The table lists the elastic constant C12 and elastic constant C33 of 20 crystals of space group P3m1, all calculated with PBEsol in VASP 6.6.1.

| crystal | C12 (GPa) | C33 (GPa) |
|---|---|---|
| Mg2ZnCdS4 | 51.4 | 102.71 |
| WMoSiGe | 136.6 | 390.93 |
| Zn2CdTe3 | 32.3 | 84.72 |
| CdGeN2 | 93.3 | 320.17 |
| Si2SnC3 | 90.5 | 448.74 |
| MgHgO2 | 76.2 | 215.91 |
| BeCd2Te3 | 30.7 | 90.20 |
| GaIn2As2P | 41.1 | 122.34 |
| LaCeO3 | 128.2 | 138.62 |
| Ba2SbI | 13.1 | 37.99 |
| Mg4TeSe3 | 37.4 | 63.33 |
| CaCd2SbP | 40.0 | 81.96 |
| CaMgZnO3 | 89.2 | 203.15 |
| Mg2HgTe3 | 30.6 | 58.85 |
| Cd2Hg2SeS3 | 50.3 | 90.10 |
| Be3HgSeS3 | 47.4 | 195.69 |
| AlGa3SbP3 | 55.7 | 161.83 |
| Ge2PbC3 | 71.8 | 350.75 |
| AlTlAsP | 45.0 | 127.51 |
| Cu2BrCl | 49.2 | 90.22 |

The elastic constant C33 ranges from 37.99 GPa for Ba2SbI to 448.74 GPa for Si2SnC3. Sorting the table by elastic constant C12 shows the elastic constant C33 increasing for the most part. LaCeO3 and Ge2PbC3 do not fit the pattern. With 128.2 GPa, LaCeO3 has a higher elastic constant C12 than Ge2PbC3 with 71.8 GPa, yet the elastic constant C33 of LaCeO3 (138.62 GPa) is lower than that of Ge2PbC3 (350.75 GPa). Si2SnC3 and CaMgZnO3 have almost the same elastic constant C12 (90.5 GPa and 89.2 GPa) but a clearly different elastic constant C33 (448.74 GPa and 203.15 GPa).